For 15 films with (110) faces, the density of states near the Fermi level, surface energy and work function given here come from r2SCAN calculations run in the unnamed code.

| crystal | crystal structure | film | DOS within 0.2 eV of the Fermi level (states/eV per atom) | surface energy (J/m²) | work function (eV) |
|---|---|---|---|---|---|
| RuSi(110) | CsCl type | 12.3 Å | 0.272 | 1.7 | 4.98 |
| NiSi2(110) | fluorite | 9.6 Å | 0.282 | 1.3 | 4.82 |
| Al2RhRu(110) | P4/mmm | 10.5 Å | 0.514 | 2.4 | 4.76 |
| AlCoAg(110) | I4mm | 6.1 Å | 0.660 | 1.7 | 4.67 |
| ZrOs(110) | CsCl type | 13.9 Å | 0.539 | 2.5 | 4.32 |
| In(110) | I4/mmm | 19.5 Å | 0.496 | 0.4 | 4.10 |
| TaC(110) | rock salt | 11.0 Å | 0.342 | 3.5 | 4.00 |
| ZrAg5(110) | P4/mmm | 8.3 Å | 0.572 | 1.2 | 3.95 |
| ThGe2(110) | I4_1/amd | 5.7 Å | 0.506 | 0.8 | 3.73 |
| LiGaAu(110) | half-Heusler | 19.1 Å | 0.391 | 0.7 | 3.49 |
| ZrC(110) | rock salt | 8.3 Å | 0.400 | 3.5 | 3.48 |
| Ti(110) | fcc | 8.6 Å | 1.209 | 2.0 | 3.28 |
| SrZn2Ag(110) | P4/mmm | 7.3 Å | 0.577 | 0.4 | 3.01 |
| Hf3CN2(110) | I4/mmm | 6.9 Å | 0.215 | 1.7 | 2.51 |
| ZrTi2N2O(110) | I4mm | 10.9 Å | 0.434 | 1.2 | 2.22 |

No clear link between surface energy and work function appears among these crystals. The work function of RuSi(110), 4.98 eV, is the largest work function listed, while that of ZrTi2N2O(110), 2.22 eV, is the smallest work function.